Comparing crystals of space group P-42m that contain tellurium by volume per atom, density and lattice parameter c

In this example, UPET and PET-OMat-S were used to calculate the volume per atom, density and lattice parameter c for 7 crystals of space group P-42m that contain tellurium, and the results are collected in the table below. Only the mean atomic mass is not calculated here. It is simply derived from the formula of each crystal.

```
crystal,volume per atom (Å³),density (g/cm³),mean atomic mass (u),c (Å)
Mg4Te2SeS,29.42,3.270,57.9,6.16
Zn4Te2SeS,25.60,5.090,78.5,5.88
Ga2FeTe4,31.14,5.377,100.8,6.06
Ga2CoTe4,30.71,5.476,101.3,6.06
Ga2NiTe4,29.66,5.667,101.2,6.13
Zn2CdHgTe4,32.94,6.012,119.3,6.46
Hg4Te2SeS,32.78,7.400,146.1,6.40
```

The largest volume per atom belongs to Zn2CdHgTe4, at 32.94 Å³. At the other end sits Zn4Te2SeS, whose volume per atom of 25.60 Å³ is the smallest in the table. Next, compare mean atomic mass and volume per atom. In this table, a higher mean atomic mass usually goes along with a larger volume per atom. Not every pair follows it. Compare Zn4Te2SeS and Mg4Te2SeS: the mean atomic mass of Zn4Te2SeS is 78.5 u, that of Mg4Te2SeS is 57.9 u, but for the volume per atom we find 25.60 Å³ for Zn4Te2SeS and 29.42 Å³ for Mg4Te2SeS, so the volume per atom of Zn4Te2SeS is smaller.